# Computed mean nearest-neighbour distance, surface energy and maximum atomic spin moment for films with (11-20) faces

The mean nearest-neighbour distance, surface energy and maximum atomic spin moment shown here for 9 films with (11-20) faces were not measured but calculated, with PBE as implemented in GPAW.

| crystal | crystal structure | film | mean nearest-neighbour distance (Å) | surface energy (J/m²) | max. spin moment of an atom (μB) |
|---|---|---|---|---|---|
| CrSi(11-20) | P6_3/mmc | 4.2 Å | 2.3385 | 0.880 | 2.126 |
| MnZnSO(11-20) | P3m1 | 5.5 Å | 2.0359 | 0.453 | 4.280 |
| FeSe(11-20) | NiAs type | 5.7 Å | 2.3589 | 0.606 | 2.280 |
| CrAuO2(11-20) | R-3m | 4.6 Å | 1.9694 | 1.249 | 2.730 |
| CrCuS2(11-20) | R3m | 7.0 Å | 2.2612 | 0.590 | 2.775 |
| CoCu(11-20) | WC type | 5.0 Å | 2.3917 | 1.914 | 1.877 |
| CoRh(11-20) | WC type | 5.3 Å | 2.4720 | 2.284 | 2.083 |
| FePd(11-20) | R-3m | 5.4 Å | 2.5226 | 1.637 | 2.992 |
| MnBi(11-20) | NiAs type | 6.5 Å | 2.8245 | 0.774 | 3.668 |

In most cases, a higher surface energy was accompanied by a smaller maximum atomic spin moment. This did not hold for FePd(11-20) and FeSe(11-20). The surface energy of FePd(11-20), 1.637 J/m², exceeded that of FeSe(11-20), 0.606 J/m², but the maximum atomic spin moment of FePd(11-20) was larger, at 2.992 μB against 2.280 μB. The maximum atomic spin moment was largest for MnZnSO(11-20), at 4.280 μB, and smallest for CoCu(11-20), at 1.877 μB.